This memo covers 12 crystals of four elements. Their effective hole mass, effective electron mass, volume per atom and band gap were calculated with the unnamed plane-wave code using r2SCAN, and the results are tabulated below.

| crystal | hole mass (mₑ) | electron mass (mₑ) | volume per atom (Å³) | band gap (eV) |
|---|---|---|---|---|
| ZrHf2TiO8 (R3m) | 0.745 | 2.775 | 10.45 | 2.325 |
| Sc2GaIn2N5 (Cm) | 0.493 | 0.219 | 11.51 | 2.127 |
| AlAgTeSe (I2_12_12_1) | 0.491 | 0.162 | 27.60 | 1.607 |
| Ga2InAsP2 (Cc) | 0.191 | 0.087 | 22.73 | 1.338 |
| LaAl2AsO6 (R32) | 1.772 | 0.337 | 10.43 | 1.261 |
| Ga4In4As3P5 (Amm2) | 0.159 | 0.071 | 23.84 | 1.004 |
| La3Lu3Ga2O10 (Fmm2) | 0.979 | 1.243 | 14.08 | 0.952 |
| SiSn2PbO8 (Cmmm) | 1.700 | 0.202 | 11.31 | 0.884 |
| MgZn2Hg2Te5 (I-4m2) | 0.191 | 0.077 | 32.30 | 0.733 |
| Cd2HgSeS2 (Imm2) | 0.217 | 0.083 | 26.70 | 0.673 |
| AlGa3Sb2P2 (Cm) | 0.181 | 0.123 | 24.40 | 0.421 |
| Ga3InSbAs3 (Cm) | 0.064 | 0.028 | 25.61 | 0.312 |

The data suggest that the volume per atom is generally smaller for crystals with a larger effective electron mass. Compare AlAgTeSe with Ga4In4As3P5: effective electron mass 0.162 mₑ against 0.071 mₑ, volume per atom 27.60 Å³ against 23.84 Å³. Here the larger effective electron mass comes with a larger volume per atom, contrary to the tendency. Averaged over the 4 crystals that contain oxygen, the volume per atom is 11.57 Å³. For the others the mean is 24.34 Å³.